Calculated band gaps of crystals that contain oxygen

Calculations with r2SCAN in Quantum ESPRESSO 7.5 provided the band gaps of the 18 crystals that contain oxygen listed here. The crystal structures were relaxed beforehand with PBEsol. Only the chemical formula is needed for the mean atomic mass, so it is not a result of the calculations.

```
crystal,structure,mean atomic mass (u),band gap (eV)
HgO,wurtzite,108.3,0.00
NbO2,rutile,41.6,0.00
K2Cd2O3,P2_1/c,50.1,0.95
MgZn3O4,Pm,35.6,1.82
YNbO4,P-4m2,41.0,2.11
TaNbO5,P2/m,50.6,2.21
LiAgCO3,P1,29.1,2.27
KNbO3,R3m,36.0,2.59
RbNbO3,Amm2,45.3,2.60
BaCaTi2O6,Pm,36.9,2.68
HfTiO4,P2_12_12,48.4,3.28
NaVO3,C2/c,24.4,3.64
Ba2ZrHfO6,Fm-3m,64.0,3.87
Zr2HfTiO8,Pm,44.7,3.93
LaIO,P4/nmm,93.9,4.34
HfZnO3,R-3,58.4,4.67
Sc2ZnSiO6,P2_1/c,27.9,5.02
SiO2,P3_121,20.0,6.30
```

A plot of the band gap against the mean atomic mass would show no clear trend for this set.